**Data set on films that contain sulfur: electron affinity, minimum direct gap and ionisation energy**

For 6 films that contain sulfur, the electron affinity, minimum direct gap and ionisation energy were computed with PBEsol using SIESTA 5.4.2, and the results are collected in the following table. The crystal structures used here had previously been relaxed with LDA.

```json
[
  {"crystal": "Pb2SeS(010)", "crystal structure": "C2/m", "film": "4.2 Å", "electron affinity (eV)": 3.1, "minimum direct gap (eV)": 1.69, "ionisation energy (eV)": 4.674},
  {"crystal": "Au4S3O3(100)", "crystal structure": "C2", "film": "12.9 Å", "electron affinity (eV)": 5.6, "minimum direct gap (eV)": 0.29, "ionisation energy (eV)": 5.791},
  {"crystal": "MgS(10-10)", "crystal structure": "P6_3mc", "film": "3.4 Å", "electron affinity (eV)": 2.2, "minimum direct gap (eV)": 3.86, "ionisation energy (eV)": 6.009},
  {"crystal": "Zn3SeS2(100)", "crystal structure": "Imm2", "film": "5.7 Å", "electron affinity (eV)": 3.6, "minimum direct gap (eV)": 2.76, "ionisation energy (eV)": 5.909},
  {"crystal": "MgZn2S3(010)", "crystal structure": "Cc", "film": "5.7 Å", "electron affinity (eV)": 2.8, "minimum direct gap (eV)": 2.99, "ionisation energy (eV)": 5.677},
  {"crystal": "ZrSnS4(110)", "crystal structure": "Imma", "film": "7.6 Å", "electron affinity (eV)": 5.1, "minimum direct gap (eV)": 0.92, "ionisation energy (eV)": 5.975}
]
```

An inverse relation between electron affinity and minimum direct gap is observed: a larger electron affinity mostly goes with a smaller minimum direct gap. This does not hold for Zn3SeS2(100) compared with Pb2SeS(010). With a larger electron affinity, 3.6 eV versus 3.1 eV, Zn3SeS2(100) nonetheless has a larger minimum direct gap, 2.76 eV versus 1.69 eV. The minimum direct gaps range from 0.29 eV for Au4S3O3(100) to 3.86 eV for MgS(10-10).